Using the unnamed code, we computed the maximum gap near the Fermi level, distance to the site's neighbours, maximum atomic spin moment and change in volume per atom of 9 point defects in crystals that contain magnesium at the r2SCAN level. The results are listed in the table.

\begin{tabular}{lrrrrrr}
\hline
crystal & crystal structure & defect & max. gap near the Fermi level (eV) & mean distance to neighbours (Å) & max. spin moment of an atom (μB) & change in volume (\%) \\
\hline
MgCdS2 & P3m1 & As-doped, cell of 36 atoms & 1.7 & 2.5920 & 0.28 & 0.753 \\
MgZn6Te2Se5 & R3m & Fe-doped, cell of 42 atoms & 0.6 & 2.5911 & 3.37 & -0.023 \\
MgZnSe2 & P3m1 & As-doped, cell of 36 atoms & 1.9 & 2.4920 & 0.20 & 0.092 \\
MgCr2O4 & I4\_1/amd & F-doped, cell of 28 atoms & 1.5 & 2.1511 & 2.69 & 1.670 \\
Mg2PN3 & Cmc2\_1 & Mn-doped, cell of 48 atoms & 2.9 & 2.1241 & 4.13 & 0.264 \\
Mg2ZnO3 & P-3m1 & N-doped, cell of 24 atoms & 3.0 & 2.1167 & 0.49 & 0.658 \\
Mg2SiSnO6 & R3 & Sb-doped, cell of 40 atoms & 2.9 & 2.1030 & 0.15 & 4.876 \\
MgSiO3 & C2/c & 25\% Sb & 2.4 & 2.0016 & 0.20 & 6.786 \\
MgGeN2 & Pna2\_1 & Ga-doped, cell of 32 atoms & 3.1 & 1.9333 & 0.19 & 0.639 \\
\hline
\end{tabular}

The distance to the site's neighbours ranges from 1.9333 Å for Ga-doped MgGeN2 to 2.5920 Å for As-doped MgCdS2. The distance to the site's neighbours and the maximum gap near the Fermi level are inversely correlated: where the distance to the site's neighbours is larger, the maximum gap near the Fermi level is usually smaller. For N-doped Mg2ZnO3 and MgSiO3 with 25% Sb the trend is reversed: N-doped Mg2ZnO3 has the larger distance to the site's neighbours of the two (2.1167 Å against 2.0016 Å), while its maximum gap near the Fermi level is larger (3.0 eV against 2.4 eV). A comparison of As-doped MgCdS2 and Fe-doped MgZn6Te2Se5 reveals a clear difference in maximum gap near the Fermi level (1.7 eV and 0.6 eV) despite nearly equal values of the distance to the site's neighbours (2.5920 Å and 2.5911 Å). For the 4 crystals that contain oxygen, we obtain a mean distance to the site's neighbours of 2.0931 Å, while the rest average 2.3465 Å.